The table below lists elastic constant C13, shear modulus and elastic constant C44 for 6 crystals of space group P6_3/mmc, calculated with EAM in LAMMPS 22 Jul 2025.

\begin{tabular}{lrrr}
\hline
crystal & C13 (GPa) & shear modulus (GPa) & C44 (GPa) \\
\hline
Mg & 17.57 & 18.57 & 14.37 \\
Au & 135.38 & 27.98 & 22.45 \\
Ni2Mo & 106.62 & 59.87 & 46.93 \\
TiAg3 & 72.68 & 32.19 & 25.82 \\
CoCu3 & 69.09 & 53.28 & 39.72 \\
Ag3Pt & 88.10 & 42.04 & 30.82 \\
\hline
\end{tabular}

Ordering the crystals by shear modulus or by elastic constant C44 gives the same sequence. The highest elastic constant C44 in the table belongs to Ni2Mo at 46.93 GPa, the lowest to Mg at 14.37 GPa.